Films with (001) faces, calculated density of states near the Fermi level and work function

Listed are 8 films with (001) faces with their density of states near the Fermi level and work function, as calculated with vdW-DF-cx in SIESTA. The calculations use structures relaxed with PBEsol.

| crystal | crystal structure | film | DOS within 0.2 eV of the Fermi level (states/eV per atom) | work function (eV) |
|---|---|---|---|---|
| Ni5Pd(001) | P2/m | 12.2 Å | 1.77 | 5.05 |
| Ni2Pt(001) | P2/m | 6.3 Å | 1.73 | 5.36 |
| Pd3Ir2(001) | Immm | 20.3 Å | 1.43 | 4.93 |
| CoB(001) | Pnma | 7.8 Å | 0.72 | 5.05 |
| PdSn4(001) | Ccce | 6.4 Å | 0.47 | 4.05 |
| Zr2HfN3(001) | Immm | 14.4 Å | 0.35 | 2.34 |
| ZrHfN2(001) | I4_1/amd | 6.8 Å | 0.32 | 2.13 |
| ScP(001) | rock salt | 15.8 Å | 0.13 | 4.43 |

The highest density of states near the Fermi level is found for Ni5Pd(001) and the lowest density of states near the Fermi level for ScP(001), at 1.77 states/eV per atom and 0.13 states/eV per atom. A larger work function generally goes with a higher density of states near the Fermi level in this set.

Against this tendency, ScP(001) has a larger work function than Zr2HfN3(001) (4.43 eV against 2.34 eV) and still a lower density of states near the Fermi level (0.13 states/eV per atom against 0.35 states/eV per atom). Of the crystals listed, 3 contain palladium. Their mean density of states near the Fermi level is 1.22 states/eV per atom, compared with 0.65 states/eV per atom for the others.